The data set contains 7 point defects in crystals that contain lithium. For each, the substitution energy, distance to the site's neighbours and change in volume per atom were calculated with MACE-MPA-0, using MACE.

| crystal | crystal structure | defect | substitution energy (eV) | mean distance to neighbours (Å) | change in volume (%) |
|---|---|---|---|---|---|
| Li4Br3Cl | Pm-3m | S-doped, cell of 32 atoms | 2.061 | 2.42 | 3.4 |
| LiI | NiAs type | Se-doped, cell of 48 atoms | 1.152 | 2.57 | −0.7 |
| LiCl | R-3m | Cd-doped, +1% biaxial strain in the (111) plane, cell of 32 atoms | 2.615 | 2.64 | −0.8 |
| Li8AlGa3Rh4 | P-43m | Hg-doped, cell of 32 atoms | 1.049 | 2.73 | 2.2 |
| Li3Zn | Fm-3m | Bi-doped, cell of 32 atoms | −1.405 | 2.90 | 3.2 |
| Li3TlTe3 | Pm-3m | Mg-doped, cell of 56 atoms | −1.158 | 2.93 | −1.3 |
| Li3LaMn2 | P6/mmm | Lu-doped, cell of 36 atoms | 0.057 | 2.97 | −1.2 |

Across the table, the distance to the site's neighbours mostly falls as the substitution energy rises, though not in every case. Lu-doped Li3LaMn2 and Bi-doped Li3Zn run against the tendency: with a substitution energy of 0.057 eV against −1.405 eV, Lu-doped Li3LaMn2 has the higher substitution energy, whereas its distance to the site's neighbours, 2.97 Å against 2.90 Å, is larger. Of the crystals listed, Lu-doped Li3LaMn2 has the largest distance to the site's neighbours (2.97 Å) and S-doped Li4Br3Cl the smallest (2.42 Å).

Each defect is neutral. The reference for its energy is the exchange of atoms with the pure elements.